Point defects in crystals that contain oxygen: change in volume per atom and maximum atomic spin moment

The following 10 point defects in crystals that contain oxygen are listed with their change in volume per atom and maximum atomic spin moment, as calculated with PBEsol in the program VASP 6.6.1.

```
crystal,crystal structure,defect,change in volume (%),max. spin moment of an atom (μB)
NiSb2O4,P4_2/mbc,"Ge-doped, cell of 28 atoms",-2.532,1.34
In2O3,R-3c,"Be-doped, cell of 30 atoms",-1.875,0.22
ZrO2,I4_1/amd,"Nb-doped, cell of 30 atoms",-0.827,0.53
PdSeO4,C2/c,25% Ag,-0.670,0.38
MgZnO2,Cm,12.5% Ni,-0.289,1.54
GaInO3,R3c,12.5% Cd,0.268,0.10
MgSO4,Pnma,6.25% N,1.660,0.50
Mg3Al2O6,R3m,16.7% N,2.256,0.65
Al2SiO5,Pnma,"Cd-doped, cell of 32 atoms",2.387,0.17
Ca3WO6,P2_1/c,8.33% Cl,6.091,0.52
```

No consistent pattern links the maximum atomic spin moment to the change in volume per atom in these data.